Defect formation energy, maximum shift of a host atom and density of states near the Fermi level across a set of point defects in crystals that contain ruthenium

The table below lists the defect formation energy, maximum shift of a host atom and density of states near the Fermi level of 6 point defects in crystals that contain ruthenium, which I calculated with r2SCAN in VASP 6.6.1.

| crystal | crystal structure | defect | defect formation energy (eV) | max. shift of a host atom (Å) | DOS within 0.4 eV of the Fermi level (states/eV per atom) |
|---|---|---|---|---|---|
| RuReB4 | P-6m2 | Re vacancy, cell of 23 atoms | 6.052 | 0.051 | 0.30 |
| RuWO4 | Cmmm | Ru-on-W antisite, cell of 24 atoms | 2.413 | 0.126 | 0.45 |
| RuC2 | Pmmn | O interstitial, cell of 25 atoms | -0.903 | 0.202 | 0.47 |
| NbAlCuRu | Pmmm | Ru vacancy, cell of 31 atoms | 1.911 | 0.146 | 0.55 |
| Ru | hcp | Ru interstitial, cell of 37 atoms | 10.069 | 0.368 | 0.82 |
| Ir5Ru3 | Amm2 | Ru vacancy (site 1 of 3), cell of 31 atoms | 1.421 | 0.032 | 0.96 |

The maximum shift of a host atom ranged from 0.032 Å for the Ru vacancy in Ir5Ru3 up to 0.368 Å for the Ru interstitial in Ru. In this table the defect formation energy and the maximum shift of a host atom showed no clear relation.

For the defect energies, the defects were neutral and atoms were exchanged with the pure elements.